Results for crystals of space group P4/mmm: density of states near the Fermi level and maximum atomic spin moment

The table below holds the density of states near the Fermi level and maximum atomic spin moment of 10 crystals of space group P4/mmm. All values were calculated with PBE in VASP 6.6.1. The geometries come from an earlier relaxation with PBEsol.

| crystal | DOS within 0.2 eV of the Fermi level (states/eV per atom) | max. spin moment of an atom (μB) |
|---|---|---|
| Mn6AlCuC2 | 0.71 | 2.7 |
| Ni5Pd2Pt | 1.56 | 0.8 |
| Ce2AlBiO6 | 1.20 | 1.2 |
| Co2Ni5Pt | 1.44 | 1.7 |
| VMn2FeO6 | 0.30 | 4.5 |
| ZrTiSe4 | 0.72 | 0.5 |
| BaFeSn2O6 | 0.36 | 3.6 |
| TaFeGe2O6 | 0.43 | 2.2 |
| Fe4Co3Pd | 0.69 | 2.8 |
| FeCo6Pt | 1.15 | 2.6 |

The maximum atomic spin moment of VMn2FeO6, 4.5 μB, is the largest in the table, and that of ZrTiSe4, 0.5 μB, is the smallest. As a tendency, crystals whose maximum atomic spin moment is larger have a lower density of states near the Fermi level. An exception is Co2Ni5Pt: its maximum atomic spin moment is larger than that of ZrTiSe4 (1.7 μB against 0.5 μB), yet its density of states near the Fermi level is higher (1.44 states/eV per atom against 0.72 states/eV per atom). Mn6AlCuC2 and TaFeGe2O6 form another exception. Although the maximum atomic spin moment of Mn6AlCuC2 is larger (2.7 μB against 2.2 μB), its density of states near the Fermi level is higher (0.71 states/eV per atom against 0.43 states/eV per atom). Among the crystals, 5 contain iron. Their mean maximum atomic spin moment is 3.1 μB, that of the others 1.4 μB.